Computed minimum direct gaps of crystals of space group Amm2

The minimum direct gaps shown here for 6 crystals of space group Amm2 were obtained by calculation, with evGW0@PBEsol as the method and VASP 6.6.1 as the program. The structures used here were not relaxed with the same method. They had been relaxed earlier with HSE06. The mean atomic mass comes straight from the formula and is not an outcome of the calculations.

```
crystal    mean atomic mass (u)  minimum direct gap (eV)
Li8SiSnO8                    18                    6.458
Li8TiSnO8                    19                    6.138
Li8GeSnO8                    21                    6.100
Li8ZrSnO8                    22                    5.903
Li8SnPbO8                    28                    4.146
B8SbAsP6                     29                    1.689
```

The minimum direct gap and the mean atomic mass put the crystals in exactly opposite orders, and no crystal breaks the pattern.